The values in the table below are the minimum direct gaps of 14 crystals of space group R-3c, calculated with HSE06 using VASP. The crystal structures themselves had been relaxed beforehand with r2SCAN. The column with the mean atomic mass needs no calculation, as it is fixed by the formula.

| crystal | mean atomic mass (u) | minimum direct gap (eV) |
|---|---|---|
| AlBO3 | 17.2 | 8.058 |
| CaCO3 | 20.0 | 7.283 |
| Al2O3 | 20.4 | 8.137 |
| ScBO3 | 20.8 | 6.315 |
| MnCO3 | 23.0 | 5.453 |
| GaBO3 | 25.7 | 6.226 |
| InBO3 | 34.7 | 5.229 |
| YScO3 | 36.4 | 5.444 |
| LaAlO3 | 42.8 | 5.400 |
| LaScO3 | 46.4 | 5.815 |
| LuScO3 | 53.6 | 4.696 |
| LaYO3 | 55.2 | 5.800 |
| ScBiO3 | 60.4 | 3.024 |
| La2O3 | 65.2 | 5.501 |

The mean atomic mass tends to move opposite to the minimum direct gap, in the sense that crystals whose minimum direct gap is larger mostly have a lower mean atomic mass. An example that does not follow the pattern is LaYO3, whose minimum direct gap of 5.800 eV exceeds the 5.229 eV of InBO3, while the mean atomic mass of LaYO3 (55.2 u) is higher than that of InBO3 (34.7 u). A similar minimum direct gap does not guarantee a similar mean atomic mass: LaAlO3 and La2O3 have minimum direct gaps of 5.400 eV and 5.501 eV but mean atomic masses of 42.8 u and 65.2 u. With each step down the group for the one element that changes, the minimum direct gap decreases, as the series AlBO3 8.058 eV, GaBO3 6.226 eV, InBO3 5.229 eV shows.